For 13 crystals of three elements, the Poisson's ratio and Young's modulus below were calculated with PET-OMAD-S in UPET 0.3.1. Unlike the other columns, the mean atomic mass follows directly from the formula.

| crystal | Poisson's ratio | mean atomic mass (u) | Young's modulus (GPa) |
|---|---|---|---|
| Pb4Te3Se (Pm-3m) | 0.301 | 161.32 | 53.6 |
| YIn5N6 (P2/m) | 0.261 | 62.25 | 230.7 |
| ZnSnAs2 (Ama2) | 0.287 | 83.48 | 73.0 |
| Mg4Te3S (Pm-3m) | 0.255 | 64.01 | 86.6 |
| CaClF (P4/nmm) | 0.281 | 31.51 | 76.4 |
| K4H3Br (Pm-3m) | 0.249 | 29.91 | 23.5 |
| In6Sb5P (P-3m1) | 0.360 | 110.72 | 46.0 |
| BeHg3Te4 (P-43m) | 0.351 | 140.15 | 41.7 |
| Pd2BiAs (P-6m2) | 0.452 | 124.19 | 33.8 |
| Al4AsP3 (Pm) | 0.288 | 34.47 | 90.0 |
| GaInO2 (R-3m) | 0.255 | 54.14 | 193.4 |
| MgCdO2 (Pmmn) | 0.292 | 42.18 | 177.5 |
| Al3CoRh2 (P-3m1) | 0.284 | 57.62 | 243.3 |

The Poisson's ratio ranges from 0.249 for K4H3Br to 0.452 for Pd2BiAs. Mean atomic mass and Poisson's ratio mostly rise together here. One exception: Mg4Te3S has a higher mean atomic mass than Al4AsP3 (64.01 u against 34.47 u), while its Poisson's ratio is lower (0.255 against 0.288). The tendency also fails for YIn5N6 and MgCdO2. Although the mean atomic mass of YIn5N6 is higher (62.25 u against 42.18 u), its Poisson's ratio is lower (0.261 against 0.292 for MgCdO2). Averaged over the 3 crystals that contain arsenic, the Poisson's ratio is 0.342. The remaining crystals average 0.289.